## On the maximum shift of a host atom and outward shift of the neighbours of point defects in crystals that contain germanium

Here I collect 8 point defects in crystals that contain germanium together with their maximum shift of a host atom and outward shift of the neighbours. All values come from my own PET-OMAD-S+D3(BJ) calculations in UPET 0.3.1.

```json
[
  {"crystal": "SiGeSnO6", "crystal structure": "P1", "defect": "O vacancy (site 5 of 6), cell of 26 atoms", "max. shift of a host atom (Å)": 0.437, "mean outward shift of neighbours (Å)": -0.3},
  {"crystal": "Si4GeC5", "crystal structure": "R3m", "defect": "Si-on-C antisite (site 3 of 5), cell of 40 atoms", "max. shift of a host atom (Å)": 0.343, "mean outward shift of neighbours (Å)": 0.2},
  {"crystal": "MgCu2GeTe4", "crystal structure": "I-4", "defect": "Cu vacancy (site 1 of 2), cell of 31 atoms", "max. shift of a host atom (Å)": 0.202, "mean outward shift of neighbours (Å)": -0.2},
  {"crystal": "Si3Ge4Sn3", "crystal structure": "R3m", "defect": "Sn-on-Si antisite (next to 4 Sn), cell of 30 atoms", "max. shift of a host atom (Å)": 0.180, "mean outward shift of neighbours (Å)": 0.2},
  {"crystal": "GeSnO4", "crystal structure": "Cmmm", "defect": "Sn-on-Ge antisite, cell of 24 atoms", "max. shift of a host atom (Å)": 0.129, "mean outward shift of neighbours (Å)": 0.1},
  {"crystal": "ZrSi3Ge2N8", "crystal structure": "Cc", "defect": "Si-on-Ge antisite (site 1 of 2), cell of 28 atoms", "max. shift of a host atom (Å)": 0.099, "mean outward shift of neighbours (Å)": -0.1},
  {"crystal": "Si3Ge3N8", "crystal structure": "R-3m", "defect": "Ge-on-Si antisite (6-fold site), cell of 28 atoms", "max. shift of a host atom (Å)": 0.065, "mean outward shift of neighbours (Å)": 0.1},
  {"crystal": "GeSnSeS3", "crystal structure": "C2/m", "defect": "S-on-Ge antisite, cell of 24 atoms", "max. shift of a host atom (Å)": 0.041, "mean outward shift of neighbours (Å)": 0.0}
]
```

Knowing the outward shift of the neighbours of a crystal in this table tells us little about its maximum shift of a host atom.